Calculation of maximum atomic spin moment and band gap on the k-point mesh for crystals of space group Cmcm

For 12 crystals of space group Cmcm, the maximum atomic spin moment and band gap on the k-point mesh were calculated with VASP at the r2SCAN level. The results are given in the table. Structural relaxation had been performed with PBE+U before the calculations reported here. A gap below 0.1 eV counts as zero. The column for the mean atomic mass is given by the formula and does not depend on the calculations.

| crystal | mean atomic mass (u) | max. spin moment of an atom (μB) | gap on the k-point mesh (eV) |
|---|---|---|---|
| CrTl2F5 | 69.5 | 2.85 | 2.6 |
| VTl2F5 | 69.3 | 1.86 | 1.2 |
| KCrTlO3 | 57.2 | 1.92 | 0.3 |
| La3VO7 | 52.7 | 0.00 | 1.8 |
| Na2NiRe2O7 | 49.1 | 1.59 | 0.0 |
| RbHfNiF7 | 45.6 | 1.79 | 3.1 |
| CdFeNiO4 | 41.6 | 3.86 | 0.6 |
| VMnCdO4 | 40.3 | 4.40 | 0.8 |
| NaVAg2F8 | 36.8 | 0.91 | 0.0 |
| BaCa2V2O7 | 35.9 | 0.91 | 0.2 |
| FeMoO3F2 | 34.0 | 3.69 | 0.1 |
| KLiMnO3 | 24.8 | 2.69 | 1.1 |

Within this table, the maximum atomic spin moment shows no recognisable trend with the mean atomic mass. The largest maximum atomic spin moment in the table is found for VMnCdO4 (4.40 μB), and the smallest for La3VO7 (0.00 μB).